For 13 chlorine-doped crystals, I ran PBEsol calculations in the unnamed code and collected the maximum gap near the Fermi level, change in volume per atom and distance to the site's neighbours in the table below.

```json
[
  {"crystal": "GaInS2", "crystal structure": "Pmn2_1", "defect": "Cl-doped, cell of 32 atoms", "max. gap near the Fermi level (eV)": 0.735, "change in volume (%)": -2.271, "mean distance to neighbours (Å)": 2.686},
  {"crystal": "TlAg2I3", "crystal structure": "Cmcm", "defect": "Cl-doped, cell of 24 atoms", "max. gap near the Fermi level (eV)": 2.068, "change in volume (%)": -0.977, "mean distance to neighbours (Å)": 2.528},
  {"crystal": "ZnTe", "crystal structure": "zinc blende", "defect": "Cl-doped, cell of 32 atoms", "max. gap near the Fermi level (eV)": 1.039, "change in volume (%)": -0.116, "mean distance to neighbours (Å)": 2.617},
  {"crystal": "LaGaS2O", "crystal structure": "Pbcm", "defect": "Cl-doped, cell of 40 atoms", "max. gap near the Fermi level (eV)": 1.759, "change in volume (%)": 2.275, "mean distance to neighbours (Å)": 2.519},
  {"crystal": "AlN", "crystal structure": "wurtzite", "defect": "Cl-doped, cell of 72 atoms", "max. gap near the Fermi level (eV)": 3.778, "change in volume (%)": 2.386, "mean distance to neighbours (Å)": 2.386},
  {"crystal": "Sr2ZrHfO6", "crystal structure": "I4/m", "defect": "Cl-doped, cell of 40 atoms", "max. gap near the Fermi level (eV)": 3.741, "change in volume (%)": 2.675, "mean distance to neighbours (Å)": 2.432},
  {"crystal": "Mg2BiAsO6", "crystal structure": "Cmcm", "defect": "Cl-doped, cell of 40 atoms", "max. gap near the Fermi level (eV)": 3.059, "change in volume (%)": 3.169, "mean distance to neighbours (Å)": 2.606},
  {"crystal": "Sc2AlGaO6", "crystal structure": "Cm", "defect": "Cl-doped, cell of 40 atoms", "max. gap near the Fermi level (eV)": 2.511, "change in volume (%)": 3.407, "mean distance to neighbours (Å)": 2.512},
  {"crystal": "SiGeO4", "crystal structure": "C2", "defect": "Cl-doped, cell of 36 atoms", "max. gap near the Fermi level (eV)": 3.911, "change in volume (%)": 4.288, "mean distance to neighbours (Å)": 2.215},
  {"crystal": "MgZn4CdO6", "crystal structure": "Cm", "defect": "Cl-doped, cell of 24 atoms", "max. gap near the Fermi level (eV)": 0.791, "change in volume (%)": 5.664, "mean distance to neighbours (Å)": 2.421},
  {"crystal": "ZrHfGe2O8", "crystal structure": "I-4", "defect": "Cl-doped, cell of 24 atoms", "max. gap near the Fermi level (eV)": 3.052, "change in volume (%)": 6.124, "mean distance to neighbours (Å)": 2.343},
  {"crystal": "BiFeO3", "crystal structure": "R3c", "defect": "Cl-doped, cell of 30 atoms", "max. gap near the Fermi level (eV)": 0.779, "change in volume (%)": 6.223, "mean distance to neighbours (Å)": 2.678},
  {"crystal": "Cs2O", "crystal structure": "Pnnm", "defect": "Cl-doped, cell of 24 atoms", "max. gap near the Fermi level (eV)": 0.272, "change in volume (%)": 13.922, "mean distance to neighbours (Å)": 3.263}
]
```

For this set, knowing the distance to the site's neighbours tells you little about the change in volume per atom. A close match in distance to the site's neighbours does not mean a close change in volume per atom. Cl-doped GaInS2 and Cl-doped BiFeO3 have 2.686 Å and 2.678 Å, but -2.271 % and 6.223 %.